### Calculated band gaps of crystals that contain tungsten

Calculations with r2SCAN+rVV10 in VASP yield the band gaps of the 12 crystals that contain tungsten in the table. Structural relaxation had been carried out separately, with PBE+D3(BJ). The mean atomic mass is not a result of the calculations but follows from the formula.

```
crystal      structure  mean atomic mass (u)  band gap (eV)
W2Mo2Se7S         P3m1                 95.37           0.70
W4As3Te2I3          Pm                133.00           0.00
W4As3Te2Br3         Pm                121.25           0.00
ReWSe4           P-6m2                114.32           0.00
NbWP2Cl2         P-6m2                 68.27           0.00
W2MoSe2S4         P3m1                 83.31           0.78
W4Te3Se5            Cm                126.08           0.87
W3MoTe2Se6        Pmm2                114.71           0.86
Cu2WSe2S2         Fmm2                 76.14           1.30
W2Se3S           P-6m2                106.11           0.64
WTeSe            P-6m2                130.14           0.76
W3SnSe3S5         P3m1                 88.95           0.00
```

The mean atomic mass hardly separates ReWSe4 from W3MoTe2Se6, at 114.32 u and 114.71 u, while the band gap does, at 0.00 eV and 0.86 eV. No evident pattern links the mean atomic mass to the band gap among these crystals. The 9 crystals that contain selenium have a mean band gap of 0.66 eV, the others one of 0.00 eV.